Crystals of space group R3c compared by formation energy, mean nearest-neighbour distance and density

The table lists 11 crystals of space group R3c with their formation energy, mean nearest-neighbour distance and density. We calculate all values with PET-OMat-S in UPET 0.3.1.

| crystal | formation energy (eV/atom) | mean nearest-neighbour distance (Å) | density (g/cm³) |
|---|---|---|---|
| KHgBr3 | -1.0712 | 2.90 | 4.62 |
| KGaBr3 | -1.2216 | 2.87 | 3.65 |
| KAgBr3 | -0.9920 | 2.86 | 4.13 |
| LiSbS3 | -0.3454 | 2.51 | 3.60 |
| Ag3BiS3 | -0.1492 | 2.46 | 6.31 |
| AlInS3 | -0.7436 | 2.45 | 3.97 |
| LiTaS3 | -0.9685 | 2.37 | 4.84 |
| ZnSiS3 | -0.3814 | 2.30 | 3.64 |
| Ag3PS3 | -0.1112 | 2.28 | 4.84 |
| Au3PS3 | -0.0722 | 2.25 | 7.64 |
| Cu3PS3 | -0.1432 | 2.21 | 4.26 |

Crystals with a higher formation energy mostly have a smaller mean nearest-neighbour distance. An exception is LiSbS3 against LiTaS3. Its formation energy is higher (-0.3454 eV/atom against -0.9685 eV/atom), yet its mean nearest-neighbour distance is larger (2.51 Å against 2.37 Å). We see the same break with Ag3BiS3 and ZnSiS3. For Ag3BiS3, the formation energy is -0.1492 eV/atom and the mean nearest-neighbour distance is 2.46 Å. For ZnSiS3, the formation energy is -0.3814 eV/atom and the mean nearest-neighbour distance is 2.30 Å. So Ag3BiS3 has the higher formation energy, yet its mean nearest-neighbour distance is larger. The formation energy of Au3PS3 is -0.0722 eV/atom. This is the highest value here. The lowest value belongs to KGaBr3, at -1.2216 eV/atom. Follow one element down its group: Cu3PS3 -0.1432 eV/atom, Ag3PS3 -0.1112 eV/atom, Au3PS3 -0.0722 eV/atom. The formation energy rises at each step. The mean formation energy is -1.0949 eV/atom for the 3 crystals that contain potassium and -0.3643 eV/atom for all others.